**Shear modulus and Poisson's ratio for a set of crystals that contain oxygen**

Each row gives one of 10 crystals that contain oxygen. The columns hold the shear modulus and Poisson's ratio, as calculated with optPBE-vdW in VASP 6.6.1.

```
crystal     structure  shear modulus (GPa)  Poisson's ratio
TaNbBi2O8          P2                49.97            0.304
KLiTa2O6        Fm-3m               114.87            0.252
InCuO2           R-3m                35.67            0.363
CO2          P4_2/mnm                 3.46            0.340
SrAgO2         P4/mmm                47.55            0.284
CO          rock salt               114.59            0.215
CaO         rock salt                76.40            0.214
MgO         rock salt               124.53            0.183
CuScO2           R-3m                45.47            0.349
ScIn2Cu3O6       C2/m                36.75            0.364
```

Crystals with a higher shear modulus mostly have a lower Poisson's ratio. The tendency has exceptions. KLiTa2O6 has a higher shear modulus than CaO, at 114.87 GPa against 76.40 GPa. Yet its Poisson's ratio is higher, at 0.252 against 0.214. Likewise, ScIn2Cu3O6 has a higher shear modulus than CO2, at 36.75 GPa compared with 3.46 GPa. Its Poisson's ratio of 0.364 is nevertheless higher than the 0.340 of CO2.

Some of these crystals exist only on paper. The calculations do not tell which of them can be made.